### Calculated band gap, density and volume per atom of crystals that contain lanthanum

In this exercise we examine 8 crystals that contain lanthanum. The table reports their band gap, density and volume per atom, each calculated with r2SCAN as implemented in VASP 6.6.1.

| crystal | band gap (eV) | density (g/cm³) | volume per atom (Å³) |
|---|---|---|---|
| La3AgSnS7 (P6_3) | 2.42 | 5.0 | 23.9 |
| CsLaSi2O6 (P4/mmm) | 2.13 | 6.5 | 10.8 |
| La3Zn2Ag (P-3m1) | 0.00 | 6.7 | 27.0 |
| La4NiO8 (Cmmm) | 0.96 | 6.9 | 13.8 |
| La2LuAlO6 (P4/mmm) | 1.63 | 7.3 | 13.0 |
| LaRh2Ge2 (I4/mmm) | 0.00 | 8.7 | 18.7 |
| ThLaAg4 (P6/mmm) | 0.00 | 9.4 | 23.7 |
| LaZnHg2 (Heusler) | 0.00 | 10.4 | 24.1 |

The mean band gap is 1.57 eV among the 3 crystals that contain oxygen and 0.48 eV among the rest. On the whole, crystals with a larger band gap have a lower density. Consider, as a counterexample, La2LuAlO6 and La3Zn2Ag. The band gap is 1.63 eV for La2LuAlO6 and 0.00 eV for La3Zn2Ag, whereas the density is 7.3 g/cm³ and 6.7 g/cm³, so the density of La2LuAlO6 is higher despite its larger band gap.